## Volume per atom, band gap and bulk modulus across crystals that contain rubidium

This table covers 8 crystals that contain rubidium. It shows volume per atom, band gap and bulk modulus. These were computed with PBEsol, using GPAW.

```
crystal	volume per atom (Å³)	band gap (eV)	bulk modulus (GPa)
RbBiSe2 (R-3m)	31.31	1.0	35.46
CsRb3 (Fm-3m)	89.90	0.0	2.78
Rb2KAlF6 (Fm-3m)	16.24	6.6	42.96
CsRbH2 (R-3m)	28.03	2.2	11.52
Rb2KScF6 (Fm-3m)	18.22	6.5	37.64
Cs2RbI3 (I4/mmm)	53.55	3.8	10.25
RbBi2 (cubic Laves)	36.04	0.0	32.46
CsRbSnCl6 (F-43m)	29.50	2.5	12.31
```

The highest bulk modulus in the table belongs to Rb2KAlF6. The lowest belongs to CsRb3. Compare bulk modulus and volume per atom. In most cases, the crystal with the higher bulk modulus has the smaller volume per atom. The tendency does not hold for RbBiSe2 and CsRbH2. The bulk modulus is 35.46 GPa for RbBiSe2 and 11.52 GPa for CsRbH2. The volume per atom is 31.31 Å³ for RbBiSe2 and 28.03 Å³ for CsRbH2, so larger for RbBiSe2. Split the table in two. The 4 crystals that contain caesium have a mean bulk modulus of 9.21 GPa. The rest have a mean of 37.13 GPa.